The volume per atom and density of crystals of two elements

For 12 crystals of two elements, the table gives the volume per atom and density. These are calculated values, obtained with RPBE in VASP 6.6.1. Note that the mean atomic mass comes from the formula alone, not from the calculations.

| crystal | structure | volume per atom (Å³) | density (g/cm³) | mean atomic mass (u) |
|---|---|---|---|---|
| NaH | rock salt | 14.9 | 1.33 | 12.0 |
| SiO2 | P6_422 | 14.2 | 2.34 | 20.0 |
| TiAl | WC type | 17.1 | 3.64 | 37.4 |
| CuO | P4_2/mmc | 11.7 | 5.66 | 39.8 |
| AlFe | CsCl type | 12.1 | 5.69 | 41.4 |
| ZnS | zinc blende | 21.0 | 3.86 | 48.7 |
| Cu3N | ReO3 type | 14.6 | 5.83 | 51.2 |
| AgO | Cccm | 15.7 | 6.55 | 61.9 |
| TaP | I4_1md | 16.1 | 10.92 | 106.0 |
| RuSb2 | Pnnm | 22.2 | 8.60 | 114.9 |
| SnTe | zinc blende | 49.0 | 4.18 | 123.2 |
| YHg | CsCl type | 26.7 | 8.99 | 144.7 |

As a rule, the volume per atom is larger where the mean atomic mass is higher, with some exceptions. One exception is Cu3N, with a mean atomic mass of 51.2 u and a volume per atom of 14.6 Å³, compared with TiAl, with a mean atomic mass of 37.4 u and a volume per atom of 17.1 Å³. Its mean atomic mass is higher, but its volume per atom is smaller. The volume per atom is largest for SnTe, with 49.0 Å³, and smallest for CuO, with 11.7 Å³.